Table of densities of states near the Fermi level for crystals that contain arsenic

Below are 13 crystals that contain arsenic with their densities of states near the Fermi level. The values come from PBEsol calculations in PySCF. Unlike the other columns, the mean atomic mass comes directly from the formula.

```
crystal     structure  DOS within 0.2 eV of the Fermi level (states/eV per atom)  mean atomic mass (u)
EuZn2AsP         P3m1                                                       0.05                    78
GaIn2SbAs2       P3m1                                                       0.07                    95
GdAs        rock salt                                                       0.13                   116
ScAs        rock salt                                                       0.14                    60
TaAs          WC type                                                       0.14                   128
GdAs        NiAs type                                                       0.17                   116
AlAs        NiAs type                                                       0.21                    51
BaAgAs          P-6m2                                                       0.22                   107
BaAuAs          P-6m2                                                       0.25                   136
Cd3SbAs          Cmme                                                       0.27                   107
Mn2Cu2AsP        P4mm                                                       0.27                    57
In2Sb2As3P       Pmm2                                                       0.29                    91
Co2Cu2AsP        P4mm                                                       0.63                    58
```

The mean atomic mass and the density of states near the Fermi level appear unrelated for these crystals. A similar mean atomic mass need not mean a similar density of states near the Fermi level: Mn2Cu2AsP and Co2Cu2AsP have mean atomic masses of 57 u and 58 u but densities of states near the Fermi level of 0.27 states/eV per atom and 0.63 states/eV per atom.

Calculations of this kind do not show whether all of these crystals can be made, and some exist only on paper.